Band gap on the k-point mesh and maximum atomic spin moment of crystals of space group Cmce from calculation

The following table gives calculated values of band gap on the k-point mesh and maximum atomic spin moment for 10 crystals of space group Cmce. The calculations were carried out in VASP at the r2SCAN level. Before these calculations, the crystal structures had been relaxed with PBE+U. Zero stands for any gap under 0.1 eV. The mean atomic mass is included for comparison. It follows from the formula and is not an outcome of the calculations.

| crystal | gap on the k-point mesh (eV) | max. spin moment of an atom (μB) | mean atomic mass (u) |
|---|---|---|---|
| CsRbCrO3 | 1.3 | 1.75 | 53.1 |
| Sr2NiF6 | 2.0 | 1.77 | 38.7 |
| Y2CoO4 | 1.2 | 2.54 | 43.0 |
| Mg2V2CoO8 | 1.1 | 2.66 | 26.0 |
| NaSrCrO3 | 0.7 | 2.69 | 35.1 |
| KSrCoO3 | 0.9 | 2.80 | 38.9 |
| Mn2Cd4O7 | 0.6 | 3.62 | 51.7 |
| V2Fe3O8 | 0.0 | 3.71 | 30.6 |
| Sr2Lu2MnO6 | 0.0 | 4.15 | 61.5 |
| Mn2RuO4 | 0.0 | 4.49 | 39.3 |

If only the 3 crystals that contain manganese are considered, the average band gap on the k-point mesh is 0.2 eV, whereas the other crystals give an average of 1.0 eV. On the whole, the maximum atomic spin moment is smaller where the band gap on the k-point mesh is larger, even if not every pair of crystals follows this pattern. Not all crystals follow the trend, as Sr2NiF6 and CsRbCrO3 show. The band gap on the k-point mesh is larger for Sr2NiF6 (2.0 eV versus 1.3 eV), but the maximum atomic spin moment of Sr2NiF6, 1.77 μB, is larger than that of CsRbCrO3, 1.75 μB.

These results say nothing about whether all of the crystals can be made, and some of them have so far existed only on paper.